### Computed density, lattice parameter a and maximum zone-centre phonon frequency without LO shift for crystals of space group R3m that contain selenium

For 21 crystals of space group R3m that contain selenium, density, lattice parameter a and maximum zone-centre phonon frequency without LO shift were calculated with SevenNet-0+D3(BJ), using SevenNet 0.13.0. The results are tabulated below.

<table>
<tr><th>crystal</th><th>density (g/cm³)</th><th>a (Å)</th><th>max. phonon at Γ, no LO shift (cm⁻¹)</th></tr>
<tr><td>MoTeSe</td><td>7.48</td><td>3.396</td><td>284</td></tr>
<tr><td>BiSbTe2Se</td><td>7.15</td><td>4.241</td><td>163</td></tr>
<tr><td>Sb2As2Te5Se</td><td>6.51</td><td>4.096</td><td>189</td></tr>
<tr><td>In2Sb2Te5Se</td><td>6.62</td><td>4.206</td><td>174</td></tr>
<tr><td>Ga4TeSeS2</td><td>4.75</td><td>3.741</td><td>294</td></tr>
<tr><td>Sb3AsTe3Se3</td><td>6.29</td><td>4.071</td><td>193</td></tr>
<tr><td>ZnSnSe2</td><td>5.27</td><td>4.032</td><td>233</td></tr>
<tr><td>Bi3SbSe6</td><td>7.30</td><td>4.122</td><td>176</td></tr>
<tr><td>Ga2SeS</td><td>4.54</td><td>3.677</td><td>306</td></tr>
<tr><td>Al4TeSeS2</td><td>3.28</td><td>3.694</td><td>456</td></tr>
<tr><td>MnCdSe2</td><td>5.05</td><td>4.245</td><td>220</td></tr>
<tr><td>ScSbTeSe2</td><td>5.67</td><td>3.982</td><td>237</td></tr>
<tr><td>GaInTeSe</td><td>5.54</td><td>4.035</td><td>236</td></tr>
<tr><td>GaSbTeSe2</td><td>6.21</td><td>3.930</td><td>193</td></tr>
<tr><td>InSe</td><td>5.41</td><td>4.025</td><td>235</td></tr>
<tr><td>Mg2Zn3Cd2Se7</td><td>4.80</td><td>4.137</td><td>298</td></tr>
<tr><td>Al2SeS</td><td>3.01</td><td>3.600</td><td>486</td></tr>
<tr><td>In2SeS</td><td>5.02</td><td>3.948</td><td>270</td></tr>
<tr><td>HgSnSe2</td><td>6.74</td><td>4.128</td><td>200</td></tr>
<tr><td>GaInSe2</td><td>5.21</td><td>3.898</td><td>254</td></tr>
<tr><td>Zn2Cd2SeS3</td><td>4.80</td><td>3.986</td><td>305</td></tr>
</table>

Crystals with a higher maximum zone-centre phonon frequency without LO shift mostly have a smaller lattice parameter a. The tendency does not hold for Mg2Zn3Cd2Se7 and GaSbTeSe2. Despite a higher maximum zone-centre phonon frequency without LO shift (298 cm⁻¹ against 193 cm⁻¹), Mg2Zn3Cd2Se7 has a larger lattice parameter a, 4.137 Å against 3.930 Å. For the 6 crystals that contain sulfur, the mean lattice parameter a comes to 3.774 Å. The other crystals give 4.036 Å.